### Films that contain tin: minimum direct gap, ionisation energy and electron affinity

We used GPAW 26.7.0 with LDA to calculate the minimum direct gap, ionisation energy and electron affinity of 6 films that contain tin. The table shows the values. Before these calculations, the structures were relaxed with HSE06.

```json
[
  {"crystal": "SnO2(101)", "crystal structure": "rutile", "film": "10.7 Å", "minimum direct gap (eV)": 0.6, "ionisation energy (eV)": 7.33, "electron affinity (eV)": 6.77},
  {"crystal": "Sr2SnO4(110)", "crystal structure": "Cmce", "film": "13.0 Å", "minimum direct gap (eV)": 2.4, "ionisation energy (eV)": 5.57, "electron affinity (eV)": 3.20},
  {"crystal": "BeAg2SnS4(100)", "crystal structure": "I-4", "film": "14.1 Å", "minimum direct gap (eV)": 1.3, "ionisation energy (eV)": 5.52, "electron affinity (eV)": 4.22},
  {"crystal": "Ag2SnTe2Se(010)", "crystal structure": "Cmc2_1", "film": "20.1 Å", "minimum direct gap (eV)": 0.2, "ionisation energy (eV)": 5.10, "electron affinity (eV)": 4.95},
  {"crystal": "Sn2Te5(100)", "crystal structure": "C2/m", "film": "5.8 Å", "minimum direct gap (eV)": 1.0, "ionisation energy (eV)": 4.74, "electron affinity (eV)": 3.73},
  {"crystal": "CdSn4Se5(110)", "crystal structure": "I4/m", "film": "13.2 Å", "minimum direct gap (eV)": 0.7, "ionisation energy (eV)": 4.51, "electron affinity (eV)": 4.11}
]
```

The largest minimum direct gap in the table is that of Sr2SnO4(110), 2.4 eV. The smallest is that of Ag2SnTe2Se(010), 0.2 eV. In general, a larger minimum direct gap goes with a smaller electron affinity, with some exceptions. SnO2(101) and Ag2SnTe2Se(010) go against this tendency. The minimum direct gap of SnO2(101) is larger (0.6 eV against 0.2 eV), yet its electron affinity is larger (6.77 eV against 4.95 eV).